# Substitution energy and density of states near the Fermi level for a set of copper-doped crystals

The table lists the substitution energy and density of states near the Fermi level of 8 copper-doped crystals, calculated with r2SCAN+rVV10 in the unnamed code.

<table>
<tr><th>crystal</th><th>crystal structure</th><th>defect</th><th>substitution energy (eV)</th><th>DOS within 0.4 eV of the Fermi level (states/eV per atom)</th></tr>
<tr><td>TiCo2</td><td>cubic Laves</td><td>Cu-doped, cell of 24 atoms</td><td>0.4</td><td>1.30</td></tr>
<tr><td>Ru</td><td>fcc</td><td>Cu-doped, cell of 27 atoms</td><td>0.4</td><td>0.96</td></tr>
<tr><td>TiAg</td><td>P4/nmm</td><td>Cu-doped, cell of 32 atoms</td><td>0.2</td><td>0.50</td></tr>
<tr><td>ThNi2B2C</td><td>I4/mmm</td><td>Cu-doped, cell of 30 atoms</td><td>0.7</td><td>0.48</td></tr>
<tr><td>AlNi</td><td>R-3m</td><td>Cu-doped, +1.6% biaxial strain in the (0001) plane, cell of 32 atoms</td><td>0.5</td><td>0.44</td></tr>
<tr><td>Al4Ni3Rh</td><td>P4/mmm</td><td>Cu-doped, cell of 32 atoms</td><td>0.8</td><td>0.44</td></tr>
<tr><td>RuSi</td><td>CsCl type</td><td>Cu-doped, cell of 32 atoms</td><td>2.7</td><td>0.20</td></tr>
<tr><td>SnO</td><td>P4/nmm</td><td>Cu-doped, cell of 32 atoms</td><td>1.8</td><td>0.08</td></tr>
</table>

Crystals with a higher density of states near the Fermi level mostly have a lower substitution energy. An exception: Cu-doped TiCo2 has a higher density of states near the Fermi level than Cu-doped TiAg (1.30 states/eV per atom against 0.50 states/eV per atom), and still its substitution energy of 0.4 eV is higher than that of Cu-doped TiAg, 0.2 eV. At 2.7 eV, the substitution energy of Cu-doped RuSi is the highest. At 0.2 eV, that of Cu-doped TiAg is the lowest. The defects are neutral, and their energies are for atoms exchanged with the pure elements.